### Density of states near the Fermi level and defect formation energy for a set of point defects in crystals that contain beryllium

This table contains the density of states near the Fermi level and defect formation energy of 10 point defects in crystals that contain beryllium. All values were obtained from calculations with PBE in VASP.

| crystal | crystal structure | defect | DOS within 0.4 eV of the Fermi level (states/eV per atom) | defect formation energy (eV) |
|---|---|---|---|---|
| Be5Pd | Imm2 | C interstitial, −0.5% biaxial strain in the (110) plane, cell of 37 atoms | 0.14 | 3.26 |
| CaBe2Ge2 | P4/nmm | Ca interstitial, cell of 31 atoms | 0.16 | 4.16 |
| YNbBe2Si2 | P-3m1 | Be vacancy, cell of 23 atoms | 0.28 | 0.75 |
| TiBe12 | I4/mmm | Be vacancy (12-fold site), cell of 25 atoms | 0.23 | 1.65 |
| LiBe2 | cubic Laves | Li vacancy, cell of 47 atoms | 0.27 | 2.28 |
| MgBe4Au3 | R3 | Mg-on-Au antisite, cell of 32 atoms | 0.23 | 0.92 |
| HfMnBe24 | C2/m | Be vacancy (site 1 of 10), cell of 25 atoms | 0.25 | 2.13 |
| Be12Pt | I4/mmm | Be vacancy (site 2 of 3), cell of 51 atoms | 0.15 | 0.14 |
| BeAl2Ni3 | Cmmm | Be-on-Ni antisite (12-fold site), cell of 24 atoms | 0.42 | 1.14 |
| TiBeB | P-6m2 | Ti-on-Be antisite, cell of 24 atoms | 0.36 | 3.16 |

Within this table, the density of states near the Fermi level and the defect formation energy show no clear relation to each other. The defect formation energy ranges from 0.14 eV for the Be vacancy in Be12Pt to 4.16 eV for the Ca interstitial in CaBe2Ge2.

Each defect is taken to be neutral, and its energy is calculated for the exchange of atoms with the pure elements.